Volume per atom, formation energy, elastic constant C11 and density of crystals that contain beryllium

The table below holds calculated values of volume per atom, formation energy, elastic constant C11 and density for 17 crystals that contain beryllium. All of them come from PET-OMAD-S runs in UPET 0.3.1.

```
crystal      structure  volume per atom (Å³)  formation energy (eV/atom)  C11 (GPa)  density (g/cm³)
YNbBe2SiGe       P-3m1                 14.91                      −0.575        291             5.58
LiBe2CdGe       P4/nmm                 15.28                       0.229         65             4.56
Na2BeSnSe4       I-42m                 26.04                      −0.693         44             3.90
Hf2Be2AlSb       P-6m2                 16.12                      −0.221        197             8.99
Be2Cd2HgTe5        R3m                 29.28                      −0.235         65             6.13
BeTe          wurtzite                 22.12                      −0.345        117             5.13
BeCd3Se2S2        P3m1                 23.56                      −0.610         77             5.01
BePd2           I4/mmm                 12.14                      −0.525        322            10.12
ScBe5           P6/mmm                 10.25                      −0.202        200             2.43
BeCd2Se3          P3m1                 24.22                      −0.547         76             5.38
LiBeP           P4/nmm                 12.76                      −0.599        159             2.04
ZrBe12          I4/mmm                  8.96                      −0.168        323             2.84
BeCd3TeSe3        P3m1                 26.60                      −0.505         72             5.55
Zn3Be2Hg3S8       P3m1                 19.98                      −0.570         94             5.57
MgZnBeTe3         P3m1                 27.64                      −0.473         75             4.82
Be3Cd3Se2S4       P3m1                 20.13                      −0.672         89             4.47
YNbBe2Ge2        P-3m1                 15.19                      −0.538        276             6.29
```

A larger volume per atom tends to go with a lower elastic constant C11. BeCd3Se2S2 breaks the pattern relative to LiBe2CdGe. Its volume per atom is larger (23.56 Å³ against 15.28 Å³), and still its elastic constant C11 is higher (77 GPa against 65 GPa). LiBe2CdGe and YNbBe2Ge2 match closely in volume per atom, 15.28 Å³ against 15.19 Å³, but not in elastic constant C11, 65 GPa against 276 GPa. Crystals that contain cadmium (6 of them) reach a mean elastic constant C11 of 74 GPa, against 191 GPa for the rest. Of all entries, ZrBe12 reaches the highest elastic constant C11 (323 GPa), while Na2BeSnSe4 stays at the lowest (44 GPa).